# On the net spin moment per atom and density of states near the Fermi level of films that contain copper

This section records the net spin moment per atom and density of states near the Fermi level calculated for 7 films that contain copper. All values came from PBE calculations carried out in FLEUR MaX-R8.1. Prior to these calculations, PBEsol had been used to relax the crystal structures.

| crystal | crystal structure | film | net moment per atom (μB) | DOS within 0.2 eV of the Fermi level (states/eV per atom) |
|---|---|---|---|---|
| CuRu3(111) | Cu3Au type | 6.5 Å | 0.14 | 1.6 |
| CoCu(001) | – | 7 Å, Co at the surface | 0.92 | 1.2 |
| Co3Cu(001) | – | 8 Å, Cu at the surface | 1.23 | 1.1 |
| NiCu(10-10) | R-3m | 5.7 Å | 0.21 | 1.1 |
| CoCu2(001) | I4/mmm | 5.5 Å | 0.55 | 0.9 |
| Co3Cu2(0001) | – | 10 Å, Cu at the surface | 0.96 | 0.8 |
| TiAlCuIr(110) | – | 8 Å, Ti at the surface | 0.00 | 0.6 |

Within this table, the net spin moment per atom showed no consistent dependence on the density of states near the Fermi level. Of the crystals in the table, CuRu3(111) had the highest density of states near the Fermi level, at 1.6 states/eV per atom, and TiAlCuIr(110) the lowest, at 0.6 states/eV per atom.